**Volume per atom and density for a set of crystals of space group P4/nmm**

Calculations with PBE in the unnamed plane-wave code have given us the volume per atom and density of 10 crystals of space group P4/nmm, which are set out in the table below. No calculation stands behind the mean atomic mass, which we obtained from the formula of each crystal.

| crystal | mean atomic mass (u) | volume per atom (Å³) | density (g/cm³) |
|---|---|---|---|
| LaPt3P | 151.02 | 18.73 | 13.4 |
| LaN | 76.46 | 18.67 | 6.8 |
| ZrSnI | 112.28 | 28.02 | 6.7 |
| Zn2Sb | 84.17 | 22.12 | 6.3 |
| NbP | 61.94 | 16.45 | 6.3 |
| ZrTiTe | 88.90 | 24.63 | 6.0 |
| GaN | 41.87 | 13.50 | 5.2 |
| SrSiSn | 78.14 | 29.74 | 4.4 |
| BeSe3 | 61.48 | 28.66 | 3.6 |
| NaBe2 | 13.67 | 20.45 | 1.1 |

There is a general tendency for the density to be higher where the mean atomic mass is higher, even if not every crystal follows it. Against this trend, ZrTiTe combines a higher mean atomic mass than LaN (88.90 u versus 76.46 u) with a density that is lower (6.0 g/cm³ versus 6.8 g/cm³). In spite of its heavier atoms, ZrTiTe is less dense than LaN, and this is explained by the larger volume per atom of ZrTiTe: 24.63 Å³, while that of LaN is 18.67 Å³. Because density equals mean atomic mass over volume per atom, this is sufficient to reverse the order set by the masses. Among these crystals, LaPt3P has the highest density, at 13.4 g/cm³, while NaBe2 has the lowest, at 1.1 g/cm³.